Density of states near the Fermi level and substitution energy of tantalum-doped crystals

We calculate the density of states near the Fermi level and substitution energy of 9 tantalum-doped crystals with PBEsol, using Quantum ESPRESSO 7.5, and collect the results below.

\begin{tabular}{lrrrr}
\hline
crystal & crystal structure & defect & DOS within 0.4 eV of the Fermi level (states/eV per atom) & substitution energy (eV) \\
\hline
WN & wurtzite & Ta-doped, cell of 36 atoms & 0.65 & -1.08 \\
Ti3WO8 & Cmmm & Ta-doped, cell of 24 atoms & 0.50 & 1.17 \\
NbWS4 & – & Ta-doped, sheet, cell of 36 atoms & 0.43 & 0.02 \\
HfTiN2 & P4/mmm & Ta-doped, cell of 32 atoms & 0.38 & 1.37 \\
Zr2Ti3N5 & R-3m & Ta-doped, cell of 40 atoms & 0.37 & 1.37 \\
NbC & I4/mmm & Ta-doped, −0.8\% biaxial strain in the (001) plane, cell of 32 atoms & 0.35 & -0.14 \\
Zr3CN2 & P-3m1 & Ta-doped, cell of 24 atoms & 0.32 & 1.04 \\
NbWSi3C5 & P3m1 & Ta-doped, cell of 40 atoms & 0.30 & -0.10 \\
Ba2TiNbO6 & P4/mmm & Ta-doped, cell of 40 atoms & 0.22 & 0.93 \\
\hline
\end{tabular}

We see no clear trend linking the substitution energy to the density of states near the Fermi level in these data.

The energies listed are for neutral defects, with the pure elements as the source and sink of atoms.